Calculated band gap, lattice parameter b and lattice parameter c are given for 7 crystals of space group Cc that contain germanium. The calculations were done with PBEsol in the unnamed code. The column of mean atomic mass comes from the formula, not from the calculations.

| crystal | band gap (eV) | b (Å) | mean atomic mass (u) | c (Å) |
|---|---|---|---|---|
| Ni3PdGe4 | 0.00 | 10.850 | 72 | 6.8023 |
| NiPd3Ge4 | 0.00 | 11.298 | 84 | 7.0313 |
| Si3Ge3N8 | 3.23 | 13.870 | 30 | 5.7783 |
| Si3Ge2SnN8 | 2.71 | 14.134 | 33 | 5.8901 |
| HfSi3Ge2N8 | 2.96 | 14.207 | 37 | 5.9305 |
| ZrSi3Ge2N8 | 2.90 | 14.243 | 31 | 5.9379 |
| Si3GeSn2N8 | 1.97 | 14.339 | 36 | 5.9473 |

The band gap and the lattice parameter c tend to move in opposite directions. A larger band gap is mostly found with a smaller lattice parameter c. Against this tendency, the lattice parameter c of HfSi3Ge2N8 (5.9305 Å) is larger than that of Si3Ge2SnN8 (5.8901 Å), although HfSi3Ge2N8 has a larger band gap (2.96 eV against 2.71 eV).